A table of formation energy and maximum atomic spin moment for crystals of space group R-3

We start with a table of 16 crystals of space group R-3. Its columns show the formation energy and maximum atomic spin moment, each calculated with Quantum ESPRESSO 7.5 at the PBEsol level.

| crystal | formation energy (eV/atom) | max. spin moment of an atom (μB) |
|---|---|---|
| CrMo2N3 | -0.639 | 0.4 |
| La2ScTiO6 | -3.444 | 0.5 |
| La2TiInO6 | -2.903 | 0.5 |
| ZrCuO3 | -2.116 | 0.5 |
| AlRuBi2O6 | -1.540 | 0.6 |
| Mn3RuS8 | -0.640 | 1.1 |
| VGaO3 | -2.085 | 1.4 |
| TiNiO3 | -2.137 | 1.5 |
| BaLa2FeO6 | -2.576 | 1.7 |
| Cr3FeS8 | -0.599 | 2.0 |
| MgCr4S6 | -0.769 | 2.3 |
| Ba2CoB6O12 | -2.475 | 2.5 |
| MnBO3 | -2.062 | 3.8 |
| TiMnO3 | -2.467 | 3.9 |
| ZrMnO3 | -2.583 | 4.0 |
| LiMnPO4 | -2.084 | 4.1 |

- If you compare the maximum atomic spin moment with the formation energy, you will not find any clear pattern here.
- The 12 crystals that contain oxygen have a mean formation energy of -2.373 eV/atom, while the rest have a mean of -0.662 eV/atom.
- Of the crystals in the table, Cr3FeS8 has the highest formation energy, at -0.599 eV/atom, and La2ScTiO6 has the lowest, at -3.444 eV/atom.